Calculated mean nearest-neighbour distance, band gap and Young's modulus of crystals that contain nitrogen

Calculations with rVV10 in Quantum ESPRESSO 7.5 give the mean nearest-neighbour distance, band gap and Young's modulus of 8 crystals that contain nitrogen, collected in the table. The mean atomic mass is not a calculated result but follows from the chemical formula.

```
crystal  structure  mean nearest-neighbour distance (Å)  mean atomic mass (u)  band gap (eV)  Young's modulus (GPa)
InN      rock salt                               2.3745                 64.41           0.00                    229
BN        wurtzite                               1.5746                 12.41           5.41                    836
BN           P-6m2                               1.4547                 12.41           4.29                    227
BN             R3m                               1.4557                 12.41           4.09                    230
BN        P6_3/mmc                               1.4544                 12.41           3.55                    222
ZrN      rock salt                               2.3133                 52.62           0.00                    354
Al5BN6       P-62m                               1.7014                 19.15           2.10                    119
AlB5N6       P-62m                               1.4953                 13.76           3.76                    175
```

Across these crystals, the Young's modulus does not follow the mean nearest-neighbour distance in any evident way. The highest Young's modulus belongs to BN (wurtzite) (836 GPa), the lowest to Al5BN6 (119 GPa).